Volume per atom and heat capacity at 300 K of crystals that contain tellurium

Calculated values of volume per atom and heat capacity at 300 K for 9 crystals that contain tellurium follow. All runs used PET-OMAD-S in UPET.

\begin{tabular}{lrrr}
\hline
crystal & structure & volume per atom (Å³) & isobaric heat capacity at 300 K (J/(K·mol of atoms)) \\
\hline
AlGaAg2Te4 & I-4 & 30.020 & 23.99 \\
Cd4TeSe3 & Cm & 29.605 & 24.20 \\
Mg2TeSe & Cm & 29.563 & 23.33 \\
Sn3Te2S & P-3m1 & 28.305 & 25.89 \\
YTe & WC type & 28.289 & 24.48 \\
LiSbTe2 & R-3m & 27.312 & 25.59 \\
ZnBeTe2 & P-4m2 & 24.963 & 22.62 \\
Ca4TeS3 & Pm-3m & 24.750 & 24.05 \\
RuTe2 & Pa-3 & 21.810 & 23.85 \\
\hline
\end{tabular}

Knowing the heat capacity at 300 K of a crystal in this table says little about its volume per atom.